Crystals of three elements: effective hole mass and effective electron mass

The following data cover 7 crystals of three elements. Their effective hole mass and effective electron mass were calculated with TASK, using GPAW 26.7.0. Before these calculations, the crystal structures were relaxed with r2SCAN+rVV10. Mean atomic masses are taken from the formulae and do not come from the calculations.

| crystal | mean atomic mass (u) | hole mass (mₑ) | electron mass (mₑ) |
|---|---|---|---|
| Sn2TeSe (Pmn2_1) | 111.00 | 0.202 | 0.229 |
| SnPbBr4 (P4/nmm) | 107.59 | 1.166 | 0.398 |
| GeSn3Se4 (Cmc2_1) | 93.08 | 0.442 | 0.230 |
| Ge5Sn3Se8 (Cm) | 84.44 | 0.474 | 0.250 |
| CdSnO2 (P4mm) | 65.78 | 0.755 | 0.383 |
| B3AsN2 (R32) | 22.56 | 1.061 | 0.816 |
| B3PN2 (R32) | 15.24 | 0.861 | 1.013 |

The effective electron masses and effective hole masses broadly rise together: crystals with a larger effective electron mass mostly show a larger effective hole mass. The tendency does not hold for B3PN2 and SnPbBr4. Here the crystal with the larger effective electron mass, B3PN2 (1.013 mₑ against 0.398 mₑ), has the smaller effective hole mass (0.861 mₑ against 1.166 mₑ).

The values of effective electron mass span the interval between Sn2TeSe, with 0.229 mₑ, and B3PN2, with 1.013 mₑ. The 3 crystals that contain selenium have a mean effective electron mass of 0.236 mₑ, against 0.652 mₑ for the rest.